Crystals that contain oxygen, calculated formation energy, mean nearest-neighbour distance and density

Set: 9 crystals that contain oxygen. Quantities: formation energy, mean nearest-neighbour distance and density. Source: PBE calculations in ABINIT. The mean atomic mass is not a calculated result. It follows from the formula.

```
crystal           structure  formation energy (eV/atom)  mean nearest-neighbour distance (Å)  density (g/cm³)  mean atomic mass (u)
Al3GaO6                 R32                       −2.68                                 1.88            4.530                 24.67
TiSiO4                 Pmma                       −2.87                                 1.69            1.869                 23.32
LiTaO3                  R3c                       −2.71                                 1.96            7.217                 47.18
ScAlGa2O6                R3                       −2.48                                 1.94            5.049                 30.74
BaCaSn2O6             Fm-3m                       −2.06                                 2.23            6.073                 51.08
SrHfO3               I4/mcm                       −3.33                                 2.19            7.508                 62.82
ScGaIn2O6                R3                       −2.04                                 2.05            6.083                 44.03
SrHfO3     cubic perovskite                       −3.30                                 2.24            7.350                 62.82
LiBiO2                 R-3m                       −1.27                                 2.39            7.438                 61.98
```

In most cases, where the mean atomic mass is higher, the mean nearest-neighbour distance is larger. The trend fails for SrHfO3 (I4/mcm) against LiBiO2. Mean atomic mass: 62.82 u and 61.98 u. Mean nearest-neighbour distance: 2.19 Å and 2.39 Å. The mean nearest-neighbour distance of SrHfO3 (I4/mcm) is smaller despite the higher mean atomic mass.